# Results for crystals with the cubic perovskite structure: minimum direct gaps

We consider 9 crystals with the cubic perovskite structure. Their minimum direct gaps were computed in GPAW at the PW91 level and are listed below. The structures used here come from an earlier relaxation with PBE. The mean atomic mass in the table was not computed. It is fixed by the chemical formula.

| crystal | mean atomic mass (u) | minimum direct gap (eV) |
|---|---|---|
| CsSnF3 | 62 | 1.8 |
| LaAlO3 | 43 | 3.6 |
| BaZrO3 | 55 | 3.2 |
| CaZrO3 | 36 | 3.6 |
| CsPbF3 | 79 | 2.9 |
| CsCdF3 | 60 | 4.2 |
| YAlO3 | 33 | 3.5 |
| CsPbI3 | 144 | 1.4 |
| CsHgF3 | 78 | 2.6 |

Of all entries, CsCdF3 has the largest minimum direct gap (4.2 eV). At the other end stands CsPbI3, with 1.4 eV. The mean atomic mass and the minimum direct gap tend to move in opposite directions. Where the mean atomic mass is higher, the minimum direct gap is mostly smaller.

CsCdF3 is an exception. Its mean atomic mass is higher than that of YAlO3 (60 u against 33 u). Yet its minimum direct gap, 4.2 eV, is larger than that of YAlO3, 3.5 eV. The mean minimum direct gap is 3.5 eV among the 4 crystals that contain oxygen. It is 2.6 eV among all other entries.